### Computed lattice parameter b and lattice parameter a across crystals of space group P2/c that contain oxygen

The table below lists the lattice parameter b and lattice parameter a of 8 crystals of space group P2/c that contain oxygen, calculated with SevenNet-l3i5 in SevenNet.

<table>
<tr><th>crystal</th><th>b (Å)</th><th>a (Å)</th></tr>
<tr><td>ScNbO4</td><td>5.781</td><td>4.8629</td></tr>
<tr><td>LaNbO4</td><td>5.753</td><td>5.3366</td></tr>
<tr><td>LuTaO4</td><td>5.749</td><td>5.0135</td></tr>
<tr><td>NiWO4</td><td>5.738</td><td>4.6821</td></tr>
<tr><td>NdTaO4</td><td>5.666</td><td>5.2843</td></tr>
<tr><td>TaGaO4</td><td>5.643</td><td>4.6521</td></tr>
<tr><td>YNbO4</td><td>5.509</td><td>5.1604</td></tr>
<tr><td>TiSiO4</td><td>5.202</td><td>5.1912</td></tr>
</table>

Lattice parameter a ranges from 4.6521 Å for TaGaO4 up to 5.3366 Å for LaNbO4. There is no evident trend linking lattice parameter a to lattice parameter b in the data below. Along the series ScNbO4 4.8629 Å, YNbO4 5.1604 Å, LaNbO4 5.3366 Å, one element moves down its group and the lattice parameter a rises at each step.